Using GPAW with LDA, we calculated the band gaps of 12 crystals that contain beryllium, and the results are collected in the table. Before the calculations, each structure was relaxed with r2SCAN+D3(BJ). The mean atomic mass needs no calculation beyond the formula itself.

```
crystal            mean atomic mass (u)  band gap (eV)
BeS (wurtzite)                       21           4.66
BeS (NiAs type)                      21           1.37
BeS (zinc blende)                    21           3.83
BeS (P-3m1)                          21           4.89
BeCl2 (fluorite)                     27           1.66
BeCl2 (CdI2 type)                    27           6.05
BeBr2 (Ibam)                         56           4.94
Be4IBr6Cl (Pm)                       56           4.63
Be2IBr3 (Cm)                         64           4.61
BeTe (R-3m)                          68           2.55
Be4I5Br3 (P1)                        76           4.50
BeI2 (Ibam)                          88           3.87
```

BeCl2 (CdI2 type) has the largest band gap in the table, at 6.05 eV, and BeS (NiAs type) the smallest, at 1.37 eV. In this set, knowing the mean atomic mass of a crystal says little about its band gap.